# Computed density and volume per atom for crystals of space group P4/nmm

The following table holds density and volume per atom of 7 crystals of space group P4/nmm, as computed with PET-OMat-S in UPET. The column of mean atomic mass comes from the chemical formula alone.

| crystal | density (g/cm³) | mean atomic mass (u) | volume per atom (Å³) |
|---|---|---|---|
| CoIr | 16.3 | 125.6 | 12.813 |
| Cr2As | 7.4 | 59.6 | 13.357 |
| Cu2As | 7.8 | 67.3 | 14.316 |
| FeS | 5.0 | 44.0 | 14.722 |
| CePt2Si2 | 10.9 | 117.3 | 17.797 |
| LaPt2Si2 | 10.5 | 117.0 | 18.459 |
| CeCuSb2 | 7.8 | 111.8 | 23.699 |

We see a general tendency for a higher mean atomic mass to go with a higher density. The density spans from 5.0 g/cm³ for FeS to 16.3 g/cm³ for CoIr.